## Calculated maximum gap near the Fermi level and defect formation energy, point defects in crystals that contain indium

11 point defects in crystals that contain indium, each with its maximum gap near the Fermi level and defect formation energy. The numbers come from my PBE calculations in Quantum ESPRESSO 7.5.

```
crystal,crystal structure,defect,max. gap near the Fermi level (eV),defect formation energy (eV)
Sc2GaInN4,Cmmm,"N vacancy (next to 1 Ga, 1 In and 4 Sc), cell of 31 atoms",0.619,2.2
KInS2,R-3m,"In-on-K antisite, cell of 28 atoms",1.535,1.7
Al2GaInN4,I-4,"Ga-on-In antisite, cell of 32 atoms",1.969,-1.1
ScInCu2O4,P2/m,"In-on-Cu antisite (site 2 of 2), cell of 32 atoms",0.649,0.4
Ga2InN3,P3m1,"N vacancy (site 2 of 6), cell of 35 atoms",0.687,3.1
Al3In3As5P,P3m1,"As-on-In antisite (site 3 of 3), cell of 36 atoms",0.541,1.3
AlGaIn2P4,Pmm2,"In-on-Ga antisite, cell of 32 atoms",1.205,0.3
GaIn5N6,P3m1,"N vacancy (site 6 of 6), cell of 35 atoms",0.290,1.7
Al3Ga2InN6,Cm,"N vacancy (site 2 of 6), cell of 35 atoms",1.900,4.4
Al2GaInO6,Cm,"Al vacancy (6-fold site), cell of 29 atoms",2.419,11.5
InAlN2,P3m1,"N interstitial, cell of 37 atoms",0.374,2.9
```

The defect formation energy ranges from −1.1 eV for the Ga-on-In antisite in Al2GaInN4 to 11.5 eV for the Al vacancy in Al2GaInO6. I find no clear relation between the defect formation energy and the maximum gap near the Fermi level in this table.

Defect energies are for neutral defects, with atoms exchanged with the pure elements.